Crystals of four elements and their estimated Vickers hardness and transverse speed of sound

The table lists the estimated Vickers hardness and transverse speed of sound of 8 crystals of four elements. All values were calculated with PBE+D3(BJ) in CP2K 2026.2.

| crystal | estimated Vickers hardness (GPa) | transverse speed of sound (km/s) |
|---|---|---|
| AlGaInP3 (Imm2) | 6.4 | 3.3 |
| AlGaSbAs (R3m) | 5.0 | 2.7 |
| AlGaIn2Sb4 (I-4) | 3.8 | 2.2 |
| AlInAsP (Pmm2) | 5.3 | 2.9 |
| AlInSbP (P3m1) | 4.3 | 2.5 |
| Al4SbAs2P (Pm) | 6.0 | 3.3 |
| AlGaIn2Sb4 (I-42m) | 3.4 | 2.1 |
| AlInB2Sb4 (P-4m2) | 5.2 | 2.5 |

- Crystals with a higher transverse speed of sound mostly have a higher estimated Vickers hardness.
- One exception is AlGaSbAs. It has a higher transverse speed of sound than AlInB2Sb4 (2.7 km/s against 2.5 km/s), but a lower estimated Vickers hardness (5.0 GPa against 5.2 GPa).
- The 4 crystals that contain phosphorus have a mean estimated Vickers hardness of 5.5 GPa. The others have a mean of 4.3 GPa.
- The estimated Vickers hardness is highest for AlGaInP3 (6.4 GPa) and lowest for AlGaIn2Sb4 (I-42m) (3.4 GPa).

The results say nothing about whether each crystal can be made. Some of them exist only on paper.